**A table of volume per atom and net spin moment per atom for crystals of space group Fm-3m that contain palladium**

We calculated the volume per atom and net spin moment per atom of 9 crystals of space group Fm-3m that contain palladium with PBE. The calculations used VASP 6.6.1. The table gives the results.

```json
[
  {"crystal": "V6Ga16Pd7", "volume per atom (Å³)": 15.9, "net moment per atom (μB)": 0.42},
  {"crystal": "V6Zn8Al8Pd7", "volume per atom (Å³)": 15.3, "net moment per atom (μB)": 0.00},
  {"crystal": "Mn3Pd20P6", "volume per atom (Å³)": 15.2, "net moment per atom (μB)": 0.49},
  {"crystal": "FePd3", "volume per atom (Å³)": 14.9, "net moment per atom (μB)": 1.01},
  {"crystal": "V3Cu8Pd12P6", "volume per atom (Å³)": 14.5, "net moment per atom (μB)": 0.07},
  {"crystal": "V3Pd20B6", "volume per atom (Å³)": 13.3, "net moment per atom (μB)": 0.06},
  {"crystal": "Ti2MnPd20C6", "volume per atom (Å³)": 13.2, "net moment per atom (μB)": 0.15},
  {"crystal": "MnPd6O8", "volume per atom (Å³)": 12.0, "net moment per atom (μB)": 0.19},
  {"crystal": "Ni7Pd", "volume per atom (Å³)": 11.5, "net moment per atom (μB)": 0.61}
]
```

For net spin moment per atom, FePd3 stands at the top with 1.01 μB. V6Zn8Al8Pd7 stands at the bottom with 0.00 μB. Here, knowing the volume per atom says little about the net spin moment per atom. The mean net spin moment per atom is 0.14 μB among the 4 crystals that contain vanadium and 0.49 μB among the remaining ones.